### Values of mean nearest-neighbour distance, density and basal-plane phonon-limited electron mobility at 300 K in crystals of space group P-3m1

For 9 crystals of space group P-3m1 I have put together the mean nearest-neighbour distance, density and basal-plane phonon-limited electron mobility at 300 K below. None of these numbers are measured. They come from r2SCAN calculations run in VASP. For the mobility, the bands were fitted to HSE06 in VASP, and the electron–phonon couplings come from a GGA in Quantum ESPRESSO.

| crystal | mean nearest-neighbour distance (Å) | density (g/cm³) | basal-plane phonon-limited electron mobility at 300 K (cm²/(V s)) |
|---|---|---|---|
| SrZn2P2 | 2.5723 | 4.5 | 157.9 |
| SrZn2As2 | 2.6600 | 5.4 | 459.4 |
| SrMg2P2 | 2.7039 | 2.8 | 115.5 |
| SrAg2S2 | 2.7238 | 5.5 | 188.7 |
| SrCa2S3 | 2.8924 | 3.0 | 65.3 |
| Sr2CaS3 | 2.9513 | 3.3 | 57.8 |
| SrMg2Sb2 | 2.9785 | 4.1 | 154.3 |
| Sr3SeS2 | 3.0512 | 3.9 | 51.4 |
| Sr2CaTe3 | 3.2841 | 4.6 | 70.0 |

On the whole, the mean nearest-neighbour distance goes down as the basal-plane phonon-limited electron mobility at 300 K goes up: where the basal-plane phonon-limited electron mobility at 300 K is higher, the mean nearest-neighbour distance is mostly smaller. The tendency does not hold for SrMg2Sb2 and SrCa2S3. Although SrMg2Sb2 has a higher basal-plane phonon-limited electron mobility at 300 K (154.3 cm²/(V s) against 65.3 cm²/(V s)), its mean nearest-neighbour distance (2.9785 Å) is larger than that of SrCa2S3 (2.8924 Å). Of the crystals in the table, SrZn2As2 has the highest basal-plane phonon-limited electron mobility at 300 K (459.4 cm²/(V s)) and Sr3SeS2 the lowest basal-plane phonon-limited electron mobility at 300 K (51.4 cm²/(V s)). If you separate out the 3 crystals that contain calcium, their mean basal-plane phonon-limited electron mobility at 300 K is 64.4 cm²/(V s), compared with 187.9 cm²/(V s) for the rest.